Calculated density and mean nearest-neighbour distance of crystals that contain iron

The table below lists the density and mean nearest-neighbour distance of 12 crystals that contain iron, calculated with EAM in LAMMPS 22 Jul 2025. The mean atomic mass requires no calculation of the crystal, as it is fixed by the chemical formula.

| crystal | structure | mean atomic mass (u) | density (g/cm³) | mean nearest-neighbour distance (Å) |
|---|---|---|---|---|
| Fe7Co | Cmmm | 56 | 8.010 | 2.47 |
| Fe3Co2Ni7 | Pmmm | 58 | 8.655 | 2.50 |
| Fe2Ni2PdPt | P2/m | 88 | 11.888 | 2.52 |
| Fe3Co2Pt7 | P-4m2 | 138 | 17.273 | 2.63 |
| Fe3Cu5 | Pmm2 | 61 | 8.483 | 2.52 |
| Fe5Co3Ni2 | Cmmm | 57 | 8.372 | 2.51 |
| FeCoAuPd | Pmmm | 105 | 12.711 | 2.66 |
| Fe2Ni9Pt | Cmmm | 70 | 10.401 | 2.47 |
| FeMo7 | Im-3m | 91 | 9.938 | 2.70 |
| FeCo3 | P-3m1 | 58 | 8.618 | 2.51 |
| Fe2CoNi2Pt3 | R3m | 109 | 14.450 | 2.53 |
| FeCo4Ni | P3m1 | 58 | 8.690 | 2.50 |

No crystal in the table exceeds the density of Fe3Co2Pt7, which is 17.273 g/cm³, and none falls below that of Fe7Co, which is 8.010 g/cm³. Crystals with a higher mean atomic mass tend to have a higher density as well, although the relation is not strict. The tendency does not hold for Fe3Cu5 and Fe3Co2Ni7: with 61 u the mean atomic mass of Fe3Cu5 is higher than the 58 u of Fe3Co2Ni7, while the density of Fe3Cu5, 8.483 g/cm³, is lower than that of Fe3Co2Ni7, 8.655 g/cm³. For the 4 crystals that contain platinum, the density averages 13.503 g/cm³. The corresponding figure for the other crystals is 9.185 g/cm³.